This table gathers calculated volume per atom and density for 17 crystals of space group R3. The calculations were done in VASP with revTPSS. The mean atomic mass in the table is not a result of the calculations. It follows directly from the formula.

| crystal | mean atomic mass (u) | volume per atom (Å³) | density (g/cm³) |
|---|---|---|---|
| Ru4Ge3C | 79.27 | 13.29 | 9.91 |
| Ru4Si3Ge | 70.15 | 13.17 | 8.84 |
| Co4Si3Ge | 49.08 | 10.86 | 7.50 |
| Ni4Si3Ge | 48.96 | 11.45 | 7.10 |
| Ga3In3WO12 | 48.92 | 11.50 | 7.06 |
| YGaIn2O6 | 48.43 | 12.45 | 6.46 |
| ScGaIn2O6 | 44.03 | 11.92 | 6.13 |
| LuAlGa2O6 | 43.74 | 10.21 | 7.11 |
| Li2HfTeO6 | 41.60 | 10.64 | 6.49 |
| Sc3Ga3WO12 | 37.89 | 10.99 | 5.73 |
| AlGa2InO6 | 37.72 | 10.28 | 6.10 |
| Al3Ga3WO12 | 35.05 | 9.64 | 6.04 |
| MgZn2O3 | 33.84 | 11.97 | 4.70 |
| Li2ZrTeO6 | 32.87 | 10.80 | 5.06 |
| ScAlGa2O6 | 30.74 | 10.06 | 5.07 |
| Al3InO6 | 29.18 | 9.57 | 5.06 |
| Li2TiTeO6 | 28.53 | 9.98 | 4.75 |

Of the crystals in the table, Ru4Ge3C has the largest volume per atom, at 13.29 Å³, and Al3InO6 has the smallest volume per atom, at 9.57 Å³. As a rule of thumb for this table, the mean atomic mass is higher in crystals whose volume per atom is larger. The tendency does not hold everywhere. Compare MgZn2O3 and Co4Si3Ge: the volume per atom is 11.97 Å³ for MgZn2O3 and 10.86 Å³ for Co4Si3Ge, while the mean atomic mass is 33.84 u for MgZn2O3 and 49.08 u for Co4Si3Ge, so the mean atomic mass of MgZn2O3 is lower. We find a further case in Li2ZrTeO6 and LuAlGa2O6. With 10.80 Å³, the volume per atom of Li2ZrTeO6 is larger than the 10.21 Å³ of LuAlGa2O6, yet the mean atomic mass of Li2ZrTeO6, 32.87 u, is lower than that of LuAlGa2O6, 43.74 u. The mean volume per atom is 9.95 Å³ for the 5 crystals that contain aluminium and 11.59 Å³ for those that do not. Not every crystal in this set is necessarily one that can be made. Calculations like these do not settle that question, and some of the entries exist only on paper.